### Computed elastic constant C12 and maximum zone-centre phonon frequency without LO shift of selected crystals that contain gallium

The table lists the elastic constant C12 and maximum zone-centre phonon frequency without LO shift of 14 crystals that contain gallium, calculated with MACE-MPA-0 in MACE.

| crystal | C12 (GPa) | max. phonon at Γ, no LO shift (cm⁻¹) |
|---|---|---|
| TbGaCd2 (Heusler) | 50.8 | 129 |
| GaAu2 (P6_3/mmc) | 117.9 | 147 |
| Ga3In5Au4 (P-43m) | 48.5 | 148 |
| GaNiCuPt (F-43m) | 180.6 | 189 |
| Ga4InSb5 (I-4) | 30.7 | 198 |
| CaGa5 (F-43m) | 32.1 | 208 |
| V2Ga2Fe3Co (R3m) | 133.3 | 264 |
| MgGa6Ir6 (P6/mmm) | 142.5 | 267 |
| Ga5AsP4 (R3m) | 51.5 | 360 |
| LiGaTe2 (R3m) | 22.4 | 390 |
| GaIn2As2N (P3m1) | 44.1 | 486 |
| Al3Ga3As4N2 (P3m1) | 57.8 | 602 |
| GaInO3 (P6_3/mmc) | 134.4 | 615 |
| Al5GaP3N3 (P3m1) | 75.5 | 714 |

A clear trend of the maximum zone-centre phonon frequency without LO shift with the elastic constant C12 is not found for these crystals. The elastic constant C12 of V2Ga2Fe3Co is 133.3 GPa and that of GaInO3 is 134.4 GPa, almost equal. Their maximum zone-centre phonon frequencies without LO shift differ clearly, 264 cm⁻¹ against 615 cm⁻¹. The maximum zone-centre phonon frequency without LO shift is highest for Al5GaP3N3 (714 cm⁻¹) and lowest for TbGaCd2 (129 cm⁻¹).